### Crystals of three elements: density and mean nearest-neighbour distance

Calculations with PET-OMat-S in UPET give the density and mean nearest-neighbour distance shown here. The set holds 11 crystals of three elements. Mean atomic mass needs no calculation. The formula alone gives it.

```
crystal   structure  density (g/cm³)  mean nearest-neighbour distance (Å)  mean atomic mass (u)
VOs2Si      Heusler            14.28                                 2.59                   115
ErNi4Ag       F-43m            10.12                                 2.59                    85
ZnIrP2          R3m             6.89                                 2.29                    80
TiCuSn       P6_3mc             7.43                                 2.65                    77
DyTaO4         P2/c             8.97                                 1.99                    68
Ni2PtSi3      P-4m2             7.88                                 2.36                    66
B4Sb3P         Amm2             5.49                                 2.12                    55
VMoC2         P-3m1             7.14                                 2.14                    43
CuSnF6          R-3             4.39                                 2.01                    37
SiGe2C3          Cm             4.19                                 1.79                    35
HfSi3O8          P2             6.06                                 1.79                    33
```

Mean atomic mass and density tend to move together. Where the mean atomic mass is higher, the density is mostly higher. Not every crystal fits. ZnIrP2 has a higher mean atomic mass than Ni2PtSi3 (80 u against 66 u), but a lower density (6.89 g/cm³ against 7.88 g/cm³). Why is ZnIrP2 less dense than Ni2PtSi3? Its atoms are heavier, but they take up more room. The volume per atom is 19.3 Å³ for ZnIrP2 and 13.9 Å³ for Ni2PtSi3. Since density is mass over volume per atom, the larger volume decides it. Compare the two ends. VOs2Si shows the highest density, 14.28 g/cm³. SiGe2C3 shows the lowest density, 4.19 g/cm³.